The table below lists the distance to the site's neighbours and change in volume per atom of 12 point defects in crystals that contain oxygen. All values were calculated with MACE-MPA-0 in MACE 0.3.16.

| crystal | crystal structure | defect | mean distance to neighbours (Å) | change in volume (%) |
|---|---|---|---|---|
| CdSnO3 | Pnma | 8.33% Se | 2.55 | 7.8 |
| ZrHfO4 | Pc | La-doped, cell of 24 atoms | 2.41 | 5.2 |
| ZnAlNO | Pmc2_1 | Cl-doped, cell of 32 atoms | 2.30 | 4.2 |
| Cu7AgO4 | P2/m | P-doped, cell of 24 atoms | 2.18 | 4.0 |
| SiO2 | P4_12_12 | 12.5% Ga | 1.83 | 3.8 |
| AlGaIn2O6 | P-6m2 | 4.17% P | 2.13 | 3.4 |
| ScAl3O6 | P-3m1 | 8.33% Sn | 2.15 | 2.7 |
| Na2Mn3O7 | P-1 | H-doped, cell of 24 atoms | 2.06 | 1.8 |
| Zr2TiGeO8 | Cm | 4.17% N | 2.05 | 0.3 |
| MgZnSn4O10 | Amm2 | 5% N | 2.12 | 0.2 |
| LiTaO3 | R3c | Ru-doped, cell of 40 atoms | 1.98 | −0.6 |
| Ca2SnO4 | Pbam | Ge-doped, cell of 56 atoms | 2.01 | −1.2 |

In this table, a larger distance to the site's neighbours mostly comes with a larger change in volume per atom. We should read this as a tendency, since not every pair of crystals follows it. One exception is given by MgZnSn4O10 with 5% N and SiO2 with 12.5% Ga, with values of distance to the site's neighbours of 2.12 Å and 1.83 Å and values of change in volume per atom of 0.2 % and 3.8 %. Here the crystal with the larger distance to the site's neighbours, MgZnSn4O10 with 5% N, has the smaller change in volume per atom.